Here we look at 9 crystals that contain aluminium. Their band gaps, given in the table, come from calculations with revPBE carried out in VASP. The calculations were done on structures relaxed beforehand with a separate method, PBEsol. The mean atomic mass is fixed by the formula, so it is not among the calculated results.

```
crystal    structure  mean atomic mass (u)  band gap (eV)
Al4SnPbO8         Pm                  40.1           3.72
GaAlAs2        F-43m                  61.6           0.90
NbAlO4         P-4m2                  30.6           2.28
Al4CuAg         Cmmm                  46.6           0.00
YAlO3           Pnma                  32.8           5.78
GaAlAs2         Ima2                  61.6           1.00
ScAl2BiO6         R3                  40.4           3.02
TaAlS4          Cmmm                  56.0           0.00
Al2SnO4         Ama2                  33.8           3.68
```

If we order the crystals by mean atomic mass, the band gap mostly decreases along the list, so a higher mean atomic mass tends to come with a smaller band gap. A case that runs against it is Al4SnPbO8, whose mean atomic mass of 40.1 u exceeds the 30.6 u of NbAlO4, while its band gap of 3.72 eV is larger than the value for NbAlO4, 2.28 eV. A second exception appears when GaAlAs2 (Ima2) is compared with Al4CuAg. GaAlAs2 (Ima2) has the higher mean atomic mass (61.6 u against 46.6 u), yet its band gap of 1.00 eV is larger than the 0.00 eV found for Al4CuAg. The 5 crystals that contain oxygen have a mean band gap of 3.70 eV, while the others average 0.47 eV.

We expect the band gaps from revPBE to be somewhat smaller than measured ones, as is usually the case.